Calculated band gaps of crystals of space group R3m

For 13 crystals of space group R3m, the table reports the band gaps as calculated with HLE17 in VASP. The crystal structures come from an earlier relaxation with a different method, r2SCAN. The formula of each crystal fixes its mean atomic mass, so this column is not a calculated result.

```json
[
  {"crystal": "AlN", "mean atomic mass (u)": 20.5, "band gap (eV)": 4.80},
  {"crystal": "CuCSN", "mean atomic mass (u)": 30.4, "band gap (eV)": 3.04},
  {"crystal": "Al3GaInN5", "mean atomic mass (u)": 33.6, "band gap (eV)": 1.47},
  {"crystal": "Al3B2As3P2", "mean atomic mass (u)": 38.9, "band gap (eV)": 0.90},
  {"crystal": "Al3Ga2As3P2", "mean atomic mass (u)": 50.7, "band gap (eV)": 1.68},
  {"crystal": "AlGa2In2P5", "mean atomic mass (u)": 55.1, "band gap (eV)": 1.27},
  {"crystal": "Al3In2As3P2", "mean atomic mass (u)": 59.7, "band gap (eV)": 1.18},
  {"crystal": "AuCSN", "mean atomic mass (u)": 63.8, "band gap (eV)": 2.26},
  {"crystal": "Al3GaInAs5", "mean atomic mass (u)": 64.0, "band gap (eV)": 0.74},
  {"crystal": "Al3GaInSb5", "mean atomic mass (u)": 87.4, "band gap (eV)": 0.25},
  {"crystal": "Mg2Cd2HgTe5", "mean atomic mass (u)": 111.2, "band gap (eV)": 1.06},
  {"crystal": "InAuSe2", "mean atomic mass (u)": 117.4, "band gap (eV)": 0.00},
  {"crystal": "InTlSe2", "mean atomic mass (u)": 119.3, "band gap (eV)": 0.92}
]
```

Of all entries, AlN has the largest band gap (4.80 eV) and InAuSe2 the smallest band gap (0.00 eV). The mean atomic mass and the band gap mostly run in opposite directions: a higher mean atomic mass usually comes with a smaller band gap.

Against the trend, the band gap of AuCSN is larger than that of Al3B2As3P2, 2.26 eV against 0.90 eV, although its mean atomic mass is higher, 63.8 u against 38.9 u. A mean band gap of 2.89 eV holds for the 4 crystals that contain nitrogen, against 0.89 eV for the rest.

The calculations leave open whether all of these crystals can be made, and some of them exist only on paper.